### Table of formation energy and band gap for crystals of space group C2 that contain tin

The table lists the formation energy and band gap of 10 crystals of space group C2 that contain tin, calculated with PBE in VASP. The mean atomic mass is derived from the composition and does not depend on the calculations.

```
crystal        mean atomic mass (u)  formation energy (eV/atom)  band gap (eV)
Ti2SnO6                          34                     -2.4567          3.498
Si2SnO6                          30                     -2.2991          3.236
Mg3ZnSi2Sn2N8                    34                     -0.6355          1.793
HfAg4SnPb2Se8                   111                     -0.4218          0.694
Si2SnSe6                         72                     -0.3013          0.762
Au9HgSn2                        184                     -0.0236          0.000
Au10SnBi                        191                     -0.0041          0.000
Cd4CuAuSn4                      118                      0.0023          0.000
Si3Sn                            51                      0.2524          0.000
Si6Ge5Sn2C3                      50                      0.4544          0.000
```

In general, the band gap is smaller where the formation energy is higher. Si2SnSe6 does not follow this tendency: its formation energy is higher than that of HfAg4SnPb2Se8 (-0.3013 eV/atom compared with -0.4218 eV/atom), yet its band gap is larger (0.762 eV compared with 0.694 eV). Averaged over the 3 crystals that contain gold, the band gap is 0.000 eV, compared with 1.426 eV for the rest.